**Crystals of space group P-3m1 that contain antimony: volume per atom and density**

Calculations with PBEsol in VASP 6.6.1 provide the volume per atom and density of 6 crystals of space group P-3m1 that contain antimony, which are given in the table below. The column with the mean atomic mass requires no calculation, since it is determined by the formula alone.

| crystal | mean atomic mass (u) | volume per atom (Å³) | density (g/cm³) |
|---|---|---|---|
| Be2Sb3P | 69.05 | 19.2 | 5.97 |
| Ca2GeSb2 | 79.26 | 30.0 | 4.39 |
| Ge2Sb2Te5 | 114.09 | 29.0 | 6.54 |
| GeSb4Te7 | 121.07 | 30.5 | 6.58 |
| Sb | 121.76 | 26.2 | 7.72 |
| Au2PtSb2 | 166.51 | 21.6 | 12.81 |

The density does not follow the volume per atom in any evident way here. The density equals the mean atomic mass divided by the volume per atom. With the mass in u and the volume in Å³, multiplying by 1.6605 gives the density in g/cm³. The largest volume per atom is found for GeSb4Te7 and the smallest for Be2Sb3P.